### Table of density and mean nearest-neighbour distance for crystals that contain cadmium

Below are the density and mean nearest-neighbour distance of 12 crystals that contain cadmium. The values come from SevenNet-l3i5+D3(BJ) calculations done in SevenNet, not from measurement. Keep in mind that the mean atomic mass comes from the formula alone, not from the calculations.

| crystal | structure | mean atomic mass (u) | density (g/cm³) | mean nearest-neighbour distance (Å) |
|---|---|---|---|---|
| HfCd4SiO8 | P2/m | 56.0 | 7.68 | 2.046 |
| Cs2CdSe2O6 | R-3m | 57.5 | 5.00 | 2.061 |
| MgCd3O4 | Pm | 53.2 | 5.72 | 2.095 |
| MgCd7O8 | R3m | 58.7 | 6.03 | 2.170 |
| Zn3CdHg2S6 | Cm | 75.2 | 5.55 | 2.402 |
| Zn4CdSe4S | Imm2 | 72.2 | 5.17 | 2.426 |
| CdHgS2 | P6_3mc | 94.3 | 6.09 | 2.549 |
| CdAs | Pbca | 93.7 | 6.57 | 2.555 |
| Cd7HgSe2S6 | Cm | 83.6 | 5.29 | 2.556 |
| ZnCd3Se4 | I-42m | 89.8 | 6.11 | 2.628 |
| Zn5CdTe6 | Cm | 100.4 | 5.68 | 2.656 |
| CdBr2 | P-3m1 | 90.7 | 5.18 | 2.800 |

At the top of the range in density sits HfCd4SiO8 with 7.68 g/cm³, and at the bottom Cs2CdSe2O6 with 5.00 g/cm³. No clear tendency links the density to the mean atomic mass in this table.

Compare MgCd7O8 (density 6.03 g/cm³, mean atomic mass 58.7 u) with CdHgS2 (density 6.09 g/cm³, mean atomic mass 94.3 u): close in the first, clearly apart in the second. Averaged over the 4 crystals that contain selenium, the density is 5.39 g/cm³. For the rest it is 6.06 g/cm³.